## Films with (11-20) faces: mean nearest-neighbour distance, work function and surface energy

Calculated values of mean nearest-neighbour distance, work function and surface energy for 18 films with (11-20) faces follow. All runs used PBEsol in VASP.

```
crystal            crystal structure   film  mean nearest-neighbour distance (Å)  work function (eV)  surface energy (J/m²)
ZrTiN2(11-20)                   R-3m  6.2 Å                                 2.04                2.97                  2.885
Y(11-20)                         hcp  7.2 Å                                 3.40                2.99                  1.092
LuYPCl(11-20)                    R3m  5.9 Å                                 2.66                3.06                  1.124
SrMgCuSb2(11-20)                P3m1  8.9 Å                                 2.75                3.50                  0.554
CaIn2(11-20)                P6_3/mmc  7.3 Å                                 3.08                3.81                  0.818
CaGe2(11-20)                    R-3m  4.0 Å                                 2.56                3.89                  0.797
Mg2ZnNiSn2(11-20)                R3m  4.4 Å                                 2.56                4.03                  0.930
CaSi2(11-20)               CdI2 type  5.8 Å                                 2.64                4.08                  0.908
FeCo(11-20)                  WC type  6.1 Å                                 2.32                4.11                  2.679
InAgSn(11-20)                   P3m1  5.2 Å                                 2.82                4.24                  0.554
InAg2Au(11-20)                  P3m1  6.0 Å                                 2.75                4.33                  0.756
Al2Ni(11-20)                   P-3m1  9.7 Å                                 2.40                4.38                  1.591
AlNi(11-20)                     P3m1  5.4 Å                                 2.35                4.39                  1.777
Cu2SnBi(11-20)                 P-6m2  8.5 Å                                 2.60                4.48                  0.788
CoRh(11-20)                  WC type  5.2 Å                                 2.44                4.68                  2.760
NiSi2(11-20)                   P-3m1  4.3 Å                                 2.26                4.71                  1.274
NbB2(11-20)                   P6/mmm  7.7 Å                                 1.97                4.72                  2.939
PdIr(11-20)                     R-3m  5.4 Å                                 2.55                5.17                  2.599
```

The mean nearest-neighbour distance ranges from 1.97 Å for NbB2(11-20) to 3.40 Å for Y(11-20). Where the mean nearest-neighbour distance is larger, the surface energy is mostly lower.

Y(11-20) runs against this: its mean nearest-neighbour distance is larger than that of Cu2SnBi(11-20) (3.40 Å against 2.60 Å), but its surface energy is higher (1.092 J/m² against 0.788 J/m²). The surface energy of Cu2SnBi(11-20) is 0.788 J/m², that of PdIr(11-20) 2.599 J/m², although their mean nearest-neighbour distance is nearly the same (2.60 Å against 2.55 Å).